## Summary of maximum zone-centre phonon frequency without LO shift, elastic constant C12 and shear modulus for crystals that contain titanium

Listed are 11 crystals that contain titanium with their maximum zone-centre phonon frequency without LO shift, elastic constant C12 and shear modulus, as calculated by MACE-MPA-0 in MACE. The mean atomic mass follows directly from the formula of each crystal and is not a calculated result.

```
crystal                mean atomic mass (u)  max. phonon at Γ, no LO shift (cm⁻¹)  C12 (GPa)  shear modulus (GPa)
Ti12In2TlSn (P-6m2)                      70                                   190        131                 16.6
TiCoBi (half-Heusler)                   105                                   239        102                 59.1
TiTaMo2 (P4mm)                          105                                   254        138                 65.6
Ti5Ni3 (P4/mmm)                          52                                   288        108                 37.8
HfTiTa2Si4 (R3m)                         88                                   353         51                 69.7
Ti3Co3Si2Ge (P-62m)                      50                                   409        120                 76.2
HfTiCN (R-3m)                            63                                   634        141                176.0
Mg2HfTiO6 (R3)                           37                                   669        122                 78.8
BaSrTiSnO6 (F-43m)                       49                                   742         89                 93.8
NaTi2BiO6 (P4/mmm)                       42                                   775         95                 84.4
SrTi2PbO6 (Fm-3m)                        49                                   779        115                 96.8
```

The highest shear modulus in the table is found for HfTiCN (176.0 GPa), the lowest for Ti12In2TlSn (16.6 GPa). A general tendency is seen: as the shear modulus becomes higher, the maximum zone-centre phonon frequency without LO shift mostly becomes higher too. The tendency does not hold for HfTiCN compared with NaTi2BiO6. With shear modulus values of 176.0 GPa and 84.4 GPa, their maximum zone-centre phonon frequencies without LO shift are 634 cm⁻¹ and 775 cm⁻¹, so the maximum zone-centre phonon frequency without LO shift of HfTiCN is lower.